## Calculated values for crystals of space group Im-3m: refractive index, Young's modulus and effective hole mass

The table that follows gives calculated values of refractive index, Young's modulus and effective hole mass for 8 crystals of space group Im-3m. All calculations were run in VASP with PBEsol.

```
crystal	long-wavelength refractive index	Young's modulus (GPa)	hole mass (mₑ)
Cs3RbBr4	1.77	23.95	1.3
Rb4Br3Cl	1.71	25.79	1.1
CsRb3Cl4	1.68	28.62	1.6
Cs4Br3Cl	1.77	24.47	1.0
Cs3RbI4	1.86	19.72	1.0
Cs3RbCl4	1.71	27.77	1.2
Cs4BrCl3	1.74	26.37	1.1
Cs4I3Br	1.85	20.25	0.8
```

- The Young's modulus ranges from 19.72 GPa for Cs3RbI4 to 28.62 GPa for CsRb3Cl4.
- Broadly speaking, Young's modulus and refractive index move in opposite directions: the crystals whose Young's modulus is higher mostly show a lower refractive index.
- The tendency is not without exceptions. Thus Cs4BrCl3 has a higher Young's modulus than Rb4Br3Cl (26.37 GPa against 25.79 GPa), yet its refractive index is higher: 1.74 compared with 1.71.
- Splitting the table, one finds a mean Young's modulus of 26.60 GPa among the 5 crystals that contain chlorine and of 21.31 GPa among the others.